**Films with (001) faces that contain tin: calculated ionisation energy and electron affinity**

For this exercise we took 21 films with (001) faces that contain tin and calculated their ionisation energy and electron affinity with PBEsol, using GPAW. The results are in the table.

| crystal | crystal structure | film | ionisation energy (eV) | electron affinity (eV) |
|---|---|---|---|---|
| Sn3S2O4(001) | – | 8 Å, S at the surface | 6.6 | 5.773 |
| SnTe2(001) | Pa-3 | 14.9 Å | 4.2 | 4.008 |
| Ge3Sn(001) | C2/m | 7.2 Å, H-capped | 4.8 | 3.859 |
| Ge3Sn3Se4O8(001) | – | 8 Å, Se at the surface | 5.3 | 5.286 |
| GeSnO4(001) | P-42_1m | 18.3 Å | 5.8 | 5.739 |
| SnTe(001) | rock salt | 15.7 Å | 4.1 | 3.909 |
| Sn3Se2O4(001) | – | 8 Å, Se at the surface | 5.9 | 5.308 |
| MgSnO3(001) | C2/m | 6.0 Å | 6.9 | 4.769 |
| PtSnS(001) | P2_13 | 6.1 Å | 5.5 | 4.633 |
| SnSe(001) | rock salt | 14.9 Å | 4.1 | 4.008 |
| CdSnO3(001) | C2/m | 14.1 Å | 7.0 | 6.080 |
| ZnSnO3(001) | C2/m | 15.1 Å | 7.8 | 6.009 |
| Sn(001) | diamond | 16.3 Å, H-capped | 4.6 | 4.466 |
| Sc2SnO5(001) | – | 10 Å, O at the surface | 5.4 | 2.146 |
| Sc2SnS2O3(001) | – | 10 Å, S at the surface | 6.4 | 5.766 |
| Mg6SiSn2(001) | Immm | 21.0 Å | 3.9 | 3.906 |
| Ge2SnO6(001) | C2/c | 5.3 Å | 6.9 | 5.622 |
| Ge2Sn(001) | C2/m | 10.8 Å, H-capped | 4.5 | 4.040 |
| SnSiO4(001) | P-42_1m | 11.9 Å | 5.3 | 5.177 |
| SnSO(001) | P2_13 | 5.7 Å | 6.0 | 5.469 |
| SnC(001) | Pnnm | 3.5 Å | 4.2 | 4.139 |

The electron affinity and the ionisation energy tended to move together. Crystals whose electron affinity was larger mostly had an ionisation energy that was higher. The trend breaks for SnC(001) and Sc2SnO5(001). Although the electron affinity of SnC(001) is larger (4.139 eV, compared with 2.146 eV for Sc2SnO5(001)), the ionisation energy of SnC(001) is lower (4.2 eV, compared with 5.4 eV). A second case that broke the pattern involved GeSnO4(001) and MgSnO3(001). For GeSnO4(001) we obtained an electron affinity of 5.739 eV and an ionisation energy of 5.8 eV, and for MgSnO3(001) an electron affinity of 4.769 eV and an ionisation energy of 6.9 eV. So GeSnO4(001) had the larger electron affinity, but its ionisation energy was lower.